## Mean nearest-neighbour distance and electron affinity for a set of films that contain oxygen

For 14 films that contain oxygen, the mean nearest-neighbour distance and electron affinity were calculated with PBE in VASP and collected in the table below.

| crystal | crystal structure | film | mean nearest-neighbour distance (Å) | electron affinity (eV) |
|---|---|---|---|---|
| SrCO3(010) | Pnma | 10.3 Å | 1.54 | 2.33 |
| MgSiO3(100) | C2/m | 18.9 Å | 1.72 | 3.31 |
| BiVO4(110) | I4_1/amd | 10.5 Å | 1.82 | 5.11 |
| ZnWO4(001) | P2/c | 10.0 Å | 1.84 | 4.49 |
| Hf2Ge3O10(001) | – | 7 Å, Hf at the surface | 1.90 | 2.43 |
| MgZn5O6(10-10) | P31m | 9.9 Å | 1.95 | 4.68 |
| LaAlO3(100) | I4/mcm | 10.8 Å | 1.99 | 2.38 |
| ZnSnO3(0001) | R-3 | 9.5 Å | 2.00 | 4.95 |
| Mg3ZnO4(010) | C2/m | 6.0 Å | 2.01 | 3.37 |
| SnO2(100) | rutile | 9.7 Å | 2.06 | 6.60 |
| Mg3CdO4(010) | C2/m | 4.6 Å | 2.10 | 4.10 |
| LuInO3(100) | C2/m | 17.5 Å | 2.15 | 4.20 |
| KGdSeO(11-20) | R3m | 5.8 Å | 2.47 | 2.48 |
| Sr2SO(11-20) | R-3m | 5.9 Å | 2.59 | 2.36 |

Of all entries, SnO2(100) had the largest electron affinity, at 6.60 eV, and SrCO3(010) the smallest, at 2.33 eV. The table showed no evident trend linking the electron affinity to the mean nearest-neighbour distance.